# Crystals of two elements and their density and volume per atom

This section reports the density and volume per atom of 9 crystals of two elements. The values were computed at the LAK level using VASP 6.6.1. Mean atomic masses are taken from the formula of each crystal.

```json
[
  {"crystal": "InTe", "structure": "rock salt", "density (g/cm³)": 6.172, "mean atomic mass (u)": 121.21, "volume per atom (Å³)": 32.61},
  {"crystal": "Mo3Si", "structure": "Pm-3n", "density (g/cm³)": 8.708, "mean atomic mass (u)": 78.98, "volume per atom (Å³)": 15.06},
  {"crystal": "NiSb", "structure": "NiAs type", "density (g/cm³)": 8.259, "mean atomic mass (u)": 90.23, "volume per atom (Å³)": 18.14},
  {"crystal": "ZrS2", "structure": "Fd-3m", "density (g/cm³)": 3.505, "mean atomic mass (u)": 51.78, "volume per atom (Å³)": 24.53},
  {"crystal": "Hf5Si3", "structure": "P6_3/mcm", "density (g/cm³)": 10.831, "mean atomic mass (u)": 122.09, "volume per atom (Å³)": 18.72},
  {"crystal": "Cu3Au", "structure": "Cu3Au type", "density (g/cm³)": 11.614, "mean atomic mass (u)": 96.90, "volume per atom (Å³)": 13.86},
  {"crystal": "Si2Pb", "structure": "P3m1", "density (g/cm³)": 5.361, "mean atomic mass (u)": 87.79, "volume per atom (Å³)": 27.19},
  {"crystal": "YIr", "structure": "CsCl type", "density (g/cm³)": 11.253, "mean atomic mass (u)": 140.56, "volume per atom (Å³)": 20.74},
  {"crystal": "NbW", "structure": "Cmmm", "density (g/cm³)": 13.164, "mean atomic mass (u)": 138.37, "volume per atom (Å³)": 17.46}
]
```

The volume per atom ranges from 13.86 Å³ for Cu3Au to 32.61 Å³ for InTe. The table shows a tendency for the volume per atom to decrease as the density increases. The tendency does not hold for InTe and ZrS2: InTe has the higher density, 6.172 g/cm³ against 3.505 g/cm³, but a larger volume per atom, 32.61 Å³ against 24.53 Å³. A larger volume per atom does not make InTe less dense than ZrS2. The atoms of InTe are heavier on average, 121.21 u compared with 51.78 u. Because density is mean atomic mass over volume per atom, the heavier atoms lead to the higher density.